### Crystals that contain aluminium: elastic constant C44, elastic constant C33, bulk modulus and mean nearest-neighbour distance

The table lists elastic constant C44, elastic constant C33, bulk modulus and mean nearest-neighbour distance for 7 crystals that contain aluminium, all calculated with PBE in the unnamed plane-wave code.

```
crystal,structure,C44 (GPa),C33 (GPa),bulk modulus (GPa),mean nearest-neighbour distance (Å)
AlGaInAs3,P3m1,29.83,118,57.1,2.512
Al4CoAg,R-3m,35.66,122,93.7,2.438
Al2SbAs,P-4m2,42.26,88,56.9,2.558
Sc2Al3InN6,P3m1,50.89,237,155.7,1.978
Al2PN,P3m1,51.75,242,111.0,2.037
LaAl2GaO6,R3,64.41,306,172.7,1.974
Sc2AlN3,I4/mmm,178.02,369,202.6,2.101
```

The mean nearest-neighbour distance is largest for Al2SbAs (2.558 Å) and smallest for LaAl2GaO6 (1.974 Å). A tendency is clear: where the mean nearest-neighbour distance is larger, the bulk modulus is mostly lower. Against the trend, the bulk modulus of Sc2AlN3 (202.6 GPa) is higher than that of Sc2Al3InN6 (155.7 GPa), even though the mean nearest-neighbour distance of Sc2AlN3 is larger, 2.101 Å against 1.978 Å.